**Worked example: band gap, ionisation energy and surface energy of films that contain cadmium**

For this exercise we take 8 films that contain cadmium and tabulate their band gap, ionisation energy and surface energy. Every value was calculated with PBE, using VASP.

| crystal | crystal structure | film | band gap (eV) | ionisation energy (eV) | surface energy (J/m²) |
|---|---|---|---|---|---|
| Cd2P3Cl(001) | C2/c | 11.3 Å | 0.2 | 5.14 | 0.62 |
| ZnCdHgTe3(010) | Cm | 6.9 Å | 1.2 | 5.16 | 0.19 |
| Zn4CdTe5(100) | I-4m2 | 6.6 Å | 1.6 | 5.18 | 0.25 |
| CdHgTeSe(11-20) | R3m | 6.8 Å | 1.0 | 5.27 | 0.18 |
| In2CdSe4(101) | I-42m | 10.6 Å | 1.0 | 5.76 | 0.39 |
| Zn3CdS4(11-20) | P3m1 | 3.9 Å | 2.7 | 6.18 | 0.26 |
| V2Cd2O7(110) | C2/m | 11.1 Å | 2.6 | 7.22 | 0.34 |
| Cd2As2O7(110) | C2/m | 16.7 Å | 1.8 | 7.26 | 0.36 |

As a general tendency, where the ionisation energy is higher, the band gap is larger too. Compare In2CdSe4(101) with Zn4CdTe5(100): In2CdSe4(101) has the higher ionisation energy, 5.76 eV as against 5.18 eV, and yet its band gap (1.0 eV) is smaller than that of Zn4CdTe5(100) (1.6 eV). If we group together the 3 crystals that contain tellurium, their ionisation energies average 5.20 eV. The other crystals average 6.31 eV.